# Point defects in crystals that contain germanium: change in volume per atom and distance to the site's neighbours

The table lists change in volume per atom and distance to the site's neighbours for 12 point defects in crystals that contain germanium, calculated with rev-vdW-DF2 in VASP.

| crystal | crystal structure | defect | change in volume (%) | mean distance to neighbours (Å) |
|---|---|---|---|---|
| ScGe2SbTe5 | P3m1 | 25% Tl | 2.54 | 3.359 |
| GeBi2Te2Se2 | R3m | I-doped, cell of 28 atoms | 1.92 | 3.302 |
| Ge2SbAsTe5 | P3m1 | In-doped, cell of 36 atoms | 0.32 | 3.067 |
| Cr2SiGeTe6 | R3 | Sn-doped, cell of 30 atoms | 2.73 | 3.039 |
| GeI2 | CdI2 type | Ga-doped, cell of 27 atoms | -0.96 | 3.012 |
| GeSnTeSe | Pmn2_1 | 25% Bi, −3% biaxial strain in the (010) plane | -0.92 | 2.985 |
| Ge2As2Te5 | P-3m1 | 20% Bi | -1.44 | 2.979 |
| GeSb2Te2S2 | R3m | Mg-doped, cell of 28 atoms | -2.01 | 2.819 |
| GeSb2Te4 | R3m | Rh-doped, cell of 28 atoms | -2.88 | 2.745 |
| GeSe | Pnma | 12.5% Al | -1.08 | 2.547 |
| GaGe2SbTe5 | P3m1 | 20% As | -4.88 | 2.536 |
| Sc2GeTe4 | R3m | 25% P | -9.71 | 2.477 |

Of all entries, Sn-doped Cr2SiGeTe6 shows the largest change in volume per atom (2.73 %) and Sc2GeTe4 with 25% P the smallest (-9.71 %). Where the distance to the site's neighbours is larger, the change in volume per atom is usually larger too. Compared with Sn-doped Cr2SiGeTe6, I-doped GeBi2Te2Se2 has a larger distance to the site's neighbours (3.302 Å against 3.039 Å) but a smaller change in volume per atom (1.92 % against 2.73 %), contrary to the tendency.